We calculated the density of states near the Fermi level, maximum atomic spin moment and degree of spin polarisation near the Fermi level of 11 crystals that contain palladium. The method was WC, and the runs were done in SIESTA. All structures had already been relaxed with PBEsol. The values here were calculated on those structures. The mean atomic mass is the exception among the columns. It follows from the formula alone.

```json
[
  {"crystal": "Ni3Pd", "structure": "Pmmm", "DOS within 0.2 eV of the Fermi level (states/eV per atom)": 1.64, "mean atomic mass (u)": 71, "max. spin moment of an atom (μB)": 0.711, "degree of spin polarisation (%)": 79.9},
  {"crystal": "Ni3Pd4", "structure": "R-3m", "DOS within 0.2 eV of the Fermi level (states/eV per atom)": 1.61, "mean atomic mass (u)": 86, "max. spin moment of an atom (μB)": 0.892, "degree of spin polarisation (%)": 70.8},
  {"crystal": "Ni6PdPt", "structure": "P4/mmm", "DOS within 0.2 eV of the Fermi level (states/eV per atom)": 1.56, "mean atomic mass (u)": 82, "max. spin moment of an atom (μB)": 0.732, "degree of spin polarisation (%)": 70.9},
  {"crystal": "NiPd", "structure": "C2/m", "DOS within 0.2 eV of the Fermi level (states/eV per atom)": 1.51, "mean atomic mass (u)": 83, "max. spin moment of an atom (μB)": 0.814, "degree of spin polarisation (%)": 79.7},
  {"crystal": "Co2Ni2PdPt3", "structure": "P4mm", "DOS within 0.2 eV of the Fermi level (states/eV per atom)": 1.26, "mean atomic mass (u)": 116, "max. spin moment of an atom (μB)": 1.915, "degree of spin polarisation (%)": 64.1},
  {"crystal": "Co3Pd", "structure": "R-3m", "DOS within 0.2 eV of the Fermi level (states/eV per atom)": 1.10, "mean atomic mass (u)": 71, "max. spin moment of an atom (μB)": 1.753, "degree of spin polarisation (%)": 71.4},
  {"crystal": "CoNiPd2", "structure": "Pmm2", "DOS within 0.2 eV of the Fermi level (states/eV per atom)": 1.04, "mean atomic mass (u)": 83, "max. spin moment of an atom (μB)": 1.953, "degree of spin polarisation (%)": 73.6},
  {"crystal": "Co3Pd", "structure": "P-6m2", "DOS within 0.2 eV of the Fermi level (states/eV per atom)": 0.98, "mean atomic mass (u)": 71, "max. spin moment of an atom (μB)": 1.721, "degree of spin polarisation (%)": 68.0},
  {"crystal": "Co3Pd2PtSi3", "structure": "Amm2", "DOS within 0.2 eV of the Fermi level (states/eV per atom)": 0.88, "mean atomic mass (u)": 74, "max. spin moment of an atom (μB)": 0.536, "degree of spin polarisation (%)": 41.0},
  {"crystal": "Fe3Co2Pd", "structure": "P4/mmm", "DOS within 0.2 eV of the Fermi level (states/eV per atom)": 0.64, "mean atomic mass (u)": 65, "max. spin moment of an atom (μB)": 2.851, "degree of spin polarisation (%)": 55.9},
  {"crystal": "CoPd4PtSi3", "structure": "Pm", "DOS within 0.2 eV of the Fermi level (states/eV per atom)": 0.46, "mean atomic mass (u)": 85, "max. spin moment of an atom (μB)": 0.885, "degree of spin polarisation (%)": 41.5}
]
```

Now compare the degree of spin polarisation near the Fermi level with the density of states near the Fermi level. Crystals whose degree of spin polarisation near the Fermi level is higher mostly have a higher density of states near the Fermi level too. This is a tendency, not a strict rule. CoNiPd2 and Ni3Pd4 break the pattern. The degree of spin polarisation near the Fermi level of CoNiPd2 is higher: 73.6 % against 70.8 %. But its density of states near the Fermi level is lower: 1.04 states/eV per atom against 1.61 states/eV per atom.